Computed minimum direct gaps of crystals that contain oxygen

We look at 10 crystals that contain oxygen in this table. The minimum direct gaps were calculated with MS2, using VASP. The structures used here come from an earlier relaxation with r2SCAN. The column for mean atomic mass needs no calculation. The formula gives it directly.

```
crystal             minimum direct gap (eV)  mean atomic mass (u)
SnO2 (P3_221)                           2.0                  50.2
LaMgAlO4 (Aem2)                         2.9                  36.3
Ca2PbO4 (Pbam)                          1.9                  50.2
ScNb2AlO8 (C222)                        2.1                  32.1
TiO2 (Pnma)                             2.2                  26.6
NaLaSn2O6 (P4/mmm)                      2.7                  49.5
ZrO2 (P4_2/mnm)                         3.9                  41.1
W3MoO12 (P4/mmm)                        0.4                  52.5
Ba2SnO4 (I4/mmm)                        3.5                  65.3
ScAl2CNO (R-3m)                         1.2                  23.5
```

The minimum direct gap spans a range from 0.4 eV for W3MoO12 to 3.9 eV for ZrO2. The minimum direct gap and the mean atomic mass do not follow each other in any clear way in this set.